### Calculated maximum shift of a host atom and outward shift of the neighbours for point defects in crystals that contain sulfur

In this exercise we look at 12 point defects in crystals that contain sulfur. For each one, the maximum shift of a host atom and outward shift of the neighbours were calculated with MACE-MPA-0+D3(BJ), using MACE 0.3.16.

| crystal | crystal structure | defect | max. shift of a host atom (Å) | mean outward shift of neighbours (Å) |
|---|---|---|---|---|
| ZrHfSe3S | P3m1 | Se vacancy (site 1 of 3), cell of 23 atoms | 0.13 | 0.12 |
| Hf3SeS5 | P3m1 | Se vacancy, cell of 35 atoms | 0.10 | 0.10 |
| MoS2 | P6_3/mmc | S-on-Mo antisite, +1% biaxial strain in the (0001) plane, cell of 24 atoms | 0.12 | 0.02 |
| WMoTe2S2 | P-6m2 | W vacancy, −0.75% biaxial strain in the (0001) plane, cell of 23 atoms | 0.12 | -0.02 |
| HfSnSe3S | P3m1 | Se-on-Sn antisite, cell of 24 atoms | 0.04 | -0.03 |
| ZrSO | P4/nmm | S vacancy, cell of 23 atoms | 0.12 | -0.03 |
| Mo2TeSeS2 | P3m1 | Mo vacancy (next to 3 S and 3 Te), cell of 23 atoms | 0.21 | -0.11 |
| Mo4TeSe4S3 | P3m1 | Mo vacancy (site 2 of 4), cell of 47 atoms | 0.16 | -0.12 |
| Mg2Cd2Te3S | Pmm2 | Cd vacancy (next to 4 Te), cell of 31 atoms | 0.28 | -0.25 |
| In4TeSe2S | P3m1 | Se vacancy (site 2 of 2), cell of 31 atoms | 0.33 | -0.33 |
| Al2SeS | P-6m2 | Se vacancy, cell of 31 atoms | 0.34 | -0.33 |
| Ga3InSe2S2 | P3m1 | In vacancy, cell of 31 atoms | 1.60 | -0.34 |

The largest outward shift of the neighbours in the table belongs to the Se vacancy in ZrHfSe3S (0.12 Å). The smallest belongs to the In vacancy in Ga3InSe2S2 (-0.34 Å). Comparing the columns, crystals with a larger maximum shift of a host atom mostly have a smaller outward shift of the neighbours. A departure from this is found for the Se vacancy in ZrHfSe3S and the Se-on-Sn antisite in HfSnSe3S. Although the maximum shift of a host atom of the Se vacancy in ZrHfSe3S is larger (0.13 Å versus 0.04 Å), its outward shift of the neighbours is larger (0.12 Å versus -0.03 Å).